The volume per atom, formation energy and density of 9 crystals of four elements, calculated at the PBE level with VASP, are listed in the table. The values of the mean atomic mass are derived from the composition alone and are not results of the calculations.

```
crystal	structure	volume per atom (Å³)	formation energy (eV/atom)	density (g/cm³)	mean atomic mass (u)
AlGaIn2N4	P-42m	13.5	-0.3567	5.90	47.8
Si4GeSnAs8	Pm	25.8	0.1698	4.15	64.5
GaInAsP	Pmc2_1	25.0	-0.2904	4.83	72.6
InNiAgPd	P3m1	16.7	0.0338	9.64	97.0
Ag2SnAs2S6	P-3	24.5	-0.1555	4.17	61.5
Nb2WSnS8	C2/m	21.9	-0.7106	4.71	62.1
TaVSiGe	Pmmm	15.1	-0.1452	9.12	83.2
Sr3CdFe2O6	C2/m	14.5	-1.8872	5.55	48.6
ZrNbWN3	I4mm	11.1	-0.8299	10.24	68.3
```

Crystals with a larger volume per atom tend to show a lower density. An exception is provided by InNiAgPd and AlGaIn2N4: InNiAgPd has the larger volume per atom (16.7 Å³ against 13.5 Å³), yet its density is higher (9.64 g/cm³ against 5.90 g/cm³). For InNiAgPd, a larger volume per atom than for AlGaIn2N4 is calculated, yet its density is higher. The reason is the mean atomic mass, 97.0 u for InNiAgPd against 47.8 u for AlGaIn2N4. Averaged over the 3 crystals that contain arsenic, the volume per atom amounts to 25.1 Å³. The average over the rest of the table is 15.5 Å³. The largest volume per atom is found for Si4GeSnAs8 (25.8 Å³), the smallest for ZrNbWN3 (11.1 Å³).

It should be kept in mind that such calculations do not show whether every one of these crystals can be made. Some of them exist only on paper.